# Computed values of Poisson's ratio, volume per atom and shear modulus for crystals that contain molybdenum

This table holds calculated Poisson's ratio, volume per atom and shear modulus for 9 crystals that contain molybdenum. I ran the calculations in UPET 0.3.1 at the PET-MAD-S 1.6 level.

```
crystal	structure	Poisson's ratio	volume per atom (Å³)	shear modulus (GPa)
MoGeS4	Imma	0.232	19.97	34.93
Nb2RuMo	P4/mmm	0.303	16.34	80.72
WMoAs2P2	Cm	0.218	16.05	105.51
AgPtW3Mo3	Pmmm	0.347	15.64	78.75
TiAl6Mo	Cmmm	0.161	15.15	98.25
W2MoO9	Cmmm	0.229	14.90	110.65
W3MoO12	P4/mmm	0.273	13.66	116.70
ZrMo3N4	P-6m2	0.263	10.59	162.84
VMoC2	R-3m	0.266	9.66	146.25
```

In this table the highest shear modulus belongs to ZrMo3N4, with 162.84 GPa, and the lowest shear modulus to MoGeS4, with 34.93 GPa. Crystals with a higher shear modulus mostly have a smaller volume per atom. The tendency does not hold for Nb2RuMo and AgPtW3Mo3. The shear modulus of Nb2RuMo is higher (80.72 GPa against 78.75 GPa), but its volume per atom (16.34 Å³) is larger than that of AgPtW3Mo3 (15.64 Å³).